This table holds 13 rubidium vacancies. The outward shift of the neighbours and maximum shift of a host atom shown for each were calculated with PBEsol in GPAW 26.7.0.

```
crystal    crystal structure                        defect  mean outward shift of neighbours (Å)  max. shift of a host atom (Å)
RbW2O6                 Fm-3m  Rb vacancy, cell of 35 atoms                                 −0.02                            0.0
Rb2WCl6                Fm-3m  Rb vacancy, cell of 35 atoms                                  0.01                            0.0
RbZn4As3              P4/mmm  Rb vacancy, cell of 31 atoms                                 −0.01                            0.1
CsRbSnI6               F-43m  Rb vacancy, cell of 35 atoms                                  0.08                            0.1
CsRbPdCl6              F-43m  Rb vacancy, cell of 35 atoms                                  0.07                            0.1
RbNbSe3                 Amm2  Rb vacancy, cell of 29 atoms                                 −0.02                            0.1
RbBr               rock salt  Rb vacancy, cell of 31 atoms                                  0.12                            0.1
Cs2Rb                   Fmmm  Rb vacancy, cell of 26 atoms                                 −0.03                            0.2
Rb2Te           antifluorite  Rb vacancy, cell of 23 atoms                                  0.12                            0.2
RbF                rock salt  Rb vacancy, cell of 31 atoms                                  0.18                            0.2
RbH                rock salt  Rb vacancy, cell of 31 atoms                                  0.21                            0.2
CsRb3H4                Pm-3m  Rb vacancy, cell of 31 atoms                                  0.24                            0.3
CsRbH2                  R-3m  Rb vacancy, cell of 27 atoms                                  0.36                            0.4
```

Of all entries, the Rb vacancy in CsRbH2 has the largest outward shift of the neighbours, at 0.36 Å, and the Rb vacancy in Cs2Rb the smallest, at −0.03 Å. As a rule, where the outward shift of the neighbours is larger, the maximum shift of a host atom is larger too. Not every pair fits. The maximum shift of a host atom of the Rb vacancy in CsRbSnI6 is smaller than that of the Rb vacancy in Cs2Rb (0.1 Å against 0.2 Å), although the outward shift of the neighbours of the Rb vacancy in CsRbSnI6 is larger (0.08 Å against −0.03 Å). The Rb vacancy in Rb2WCl6 and the Rb vacancy in RbNbSe3 likewise go against the trend. I get 0.01 Å and −0.02 Å for the outward shift of the neighbours of the Rb vacancy in Rb2WCl6 and the Rb vacancy in RbNbSe3, so the Rb vacancy in Rb2WCl6 has the larger outward shift of the neighbours. Its maximum shift of a host atom, however, is smaller: 0.0 Å for the Rb vacancy in Rb2WCl6 and 0.1 Å for the Rb vacancy in RbNbSe3.